## Crystals that contain selenium: density, formation energy and mean nearest-neighbour distance

For 13 crystals that contain selenium, the table lists density, formation energy and mean nearest-neighbour distance as calculated at the PBE+D3(BJ) level in the unnamed plane-wave code.

\begin{tabular}{lrrrr}
\hline
crystal & structure & density (g/cm³) & formation energy (eV/atom) & mean nearest-neighbour distance (Å) \\
\hline
PtTeSe & P3m1 & 10.19 & -0.38 & 2.611 \\
Al4In4Te2Se3S3 & P3m1 & 4.47 & -0.51 & 2.557 \\
BiSb3Te2Se3S & Cm & 6.41 & -0.19 & 2.714 \\
Hf4PtSe8S2 & P3m1 & 7.70 & -1.20 & 2.613 \\
Zr2Se3S & P3m1 & 5.27 & -1.43 & 2.641 \\
Sb8Te6Se5S & P1 & 6.23 & -0.17 & 2.851 \\
Hf3WSe3S5 & Pm & 7.27 & -1.15 & 2.526 \\
Hf3Sn3Te4Se2S6 & P3 & 6.34 & -0.81 & 2.659 \\
PtSeS & C2 & 9.07 & -0.42 & 2.436 \\
NbMoSeS3 & P3m1 & 5.42 & -0.98 & 2.455 \\
NbW2Se2S4 & Cm & 7.43 & -0.90 & 2.443 \\
HfSe2 & Pa-3 & 7.97 & -1.04 & 2.680 \\
Zr3Se4S2 & P-3m1 & 5.14 & -1.46 & 2.627 \\
\hline
\end{tabular}

The formation energy is highest for Sb8Te6Se5S and lowest for Zr3Se4S2. There is no evident tendency linking formation energy and density among these entries. The 5 crystals that contain tellurium have a mean formation energy of -0.41 eV/atom, against -1.07 eV/atom for the others.